# Table of minimum direct gap and electron affinity for films with (010) faces

The table below lists the minimum direct gap and electron affinity of 8 films with (010) faces, all calculated with LDA in GPAW. Before these calculations, the structures were relaxed with HSE06, which is a different method from the one used for the values here.

\begin{tabular}{lrrrr}
\hline
crystal & crystal structure & film & minimum direct gap (eV) & electron affinity (eV) \\
\hline
AlGa2As2P(010) & Imm2 & 5.9 Å & 0.629 & 5.241 \\
Ag2SnTe2Se(010) & Cmc2\_1 & 13.4 Å & 0.242 & 4.846 \\
Sc2TeS2(010) & Immm & 12.6 Å & 1.251 & 4.625 \\
InAlN2(010) & Pna2\_1 & 10.0 Å & 1.321 & 4.527 \\
SrAgBiSe3(010) & P2\_1/m & 4.2 Å & 1.668 & 3.748 \\
Ba2SrS3(010) & Immm & 9.3 Å & 2.050 & 2.478 \\
BaMgF4(010) & Cmc2\_1 & 21.9 Å & 6.441 & 1.786 \\
CaAl2O4(010) & P2\_1/m & 9.4 Å & 4.041 & 1.670 \\
\hline
\end{tabular}

There is a tendency for a larger electron affinity to go with a smaller minimum direct gap. It is a tendency, not a strict rule. An example that does not fit is AlGa2As2P(010), whose electron affinity of 5.241 eV is larger than the 4.846 eV of Ag2SnTe2Se(010), while its minimum direct gap, at 0.629 eV, is larger than the 0.242 eV of Ag2SnTe2Se(010). Of the crystals in the table, AlGa2As2P(010) has the largest electron affinity (5.241 eV) and CaAl2O4(010) the smallest electron affinity (1.670 eV).